# Computed band gaps for crystals that contain germanium

The band gaps of the 10 crystals that contain germanium in the following table are calculated values, obtained with PBE+D3(BJ) as implemented in CP2K. Each structure entered these calculations after a prior relaxation with PBEsol. The mean atomic mass listed in the table is not a result of the calculations but follows directly from the chemical formula.

```
crystal,structure,mean atomic mass (u),band gap (eV)
ZnGeN2,P3m1,41.51,0.00
Si3GeSn2,Cm,65.72,0.00
SiGe3Sn2,Cm,80.57,0.00
K2Ge2I3Br3,Cm,84.39,0.64
GeSn3O8,Pmm2,46.40,0.70
Si2GeSn3N8,Pm,42.64,1.44
SiGe2SnO8,C2/m,35.00,1.72
MgZnGeO4,Imma,32.33,1.88
SiGe5N8,F-43m,35.95,1.98
Ge3N4,P31c,39.13,2.30
```

The band gap and the mean atomic mass tend to move in opposite directions: where the band gap is larger, the mean atomic mass is mostly lower. This is not without exceptions. K2Ge2I3Br3, whose band gap of 0.64 eV is larger than that of ZnGeN2 (0.00 eV), has a mean atomic mass of 84.39 u, which is higher than the 41.51 u of ZnGeN2. Measured band gaps are usually larger than the ones PBE+D3(BJ) gives.